For 20 crystals of space group P-62m that contain tin, the formation energy and lattice parameter a were calculated with PBE in VASP and are given in the table.

| crystal | formation energy (eV/atom) | a (Å) |
|---|---|---|
| Sc3Co2RhSn3 | -0.581 | 7.39 |
| ZrNiSn | -0.531 | 6.92 |
| YGaSn | -0.525 | 7.60 |
| Zr10Al3Sn3 | -0.476 | 8.40 |
| YNi3Sn2 | -0.451 | 9.27 |
| TbNi3Sn2 | -0.446 | 9.28 |
| Ti6Sn2B | -0.423 | 7.16 |
| Hf6Sn2B | -0.400 | 7.58 |
| Hf5SnC6 | -0.391 | 6.68 |
| Sc3Co9Si2Sn3 | -0.380 | 9.09 |
| YCo2NiSn2 | -0.299 | 9.20 |
| ZrMnSn | -0.259 | 7.12 |
| TbHo2Co9Sn6 | -0.213 | 9.16 |
| Ni6Sn5B2 | -0.166 | 6.46 |
| Co6Sn5B2 | -0.148 | 6.38 |
| YFe3Sn2 | -0.133 | 9.46 |
| Tm3Mn9Si2Sn3 | -0.132 | 9.37 |
| HoMn3Sn2 | -0.046 | 9.56 |
| V10Ga3Sn3 | -0.005 | 7.60 |
| CrAl9Si5Sn3 | 0.115 | 6.89 |

No clear link between lattice parameter a and formation energy appears here. ZrNiSn and CrAl9Si5Sn3 have nearly the same lattice parameter a (6.92 Å and 6.89 Å) but clearly different formation energy (-0.531 eV/atom and 0.115 eV/atom). The mean lattice parameter a is 6.89 Å among the 4 crystals that contain boron and 8.31 Å among the rest.